**Change in volume per atom, gap between filled and empty levels, distance to the site's neighbours and substitution energy for a set of erbium-doped crystals**

The entries in the table are the change in volume per atom, gap between filled and empty levels, distance to the site's neighbours and substitution energy of 9 erbium-doped crystals, computed with PBEsol in the unnamed plane-wave code.

```
crystal	crystal structure	defect	change in volume (%)	gap between filled and empty levels (eV)	mean distance to neighbours (Å)	substitution energy (eV)
SiO2	P3_221	Er-doped, cell of 27 atoms	8.3	0.32	2.0432	1.98
BaTiO3	Amm2	Er-doped, cell of 40 atoms	3.0	0.04	2.1283	1.94
Al2O3	C2/m	Er-doped, cell of 60 atoms	2.2	0.60	2.0380	1.41
CaF2	fluorite	Er-doped, cell of 24 atoms	1.1	0.00	2.3763	0.93
CdS	rock salt	Er-doped, cell of 32 atoms	1.0	0.00	2.7427	-3.54
ZnSnP2	I-42d	Er-doped, cell of 32 atoms	1.0	0.00	2.6661	-0.21
HfO2	P4_2/nmc	Er-doped, cell of 24 atoms	0.8	0.26	2.2193	2.32
LaAlO3	R-3c	Er-doped, cell of 40 atoms	-0.8	0.70	2.6354	0.95
La2O3	P-3m1	Er-doped, cell of 45 atoms	-1.0	0.80	2.4160	0.52
```

If the crystals are compared in pairs, the one with the larger distance to the site's neighbours mostly has the lower substitution energy. Er-doped HfO2 and Er-doped Al2O3 go against this trend. Er-doped HfO2 has the larger distance to the site's neighbours of the two (2.2193 Å against 2.0380 Å), yet its substitution energy, 2.32 eV, is higher than that of Er-doped Al2O3, 1.41 eV. If we separate the 6 crystals that contain oxygen from the others, their mean substitution energy is 1.52 eV against −0.94 eV. The substitution energy ranges from −3.54 eV for Er-doped CdS to 2.32 eV for Er-doped HfO2.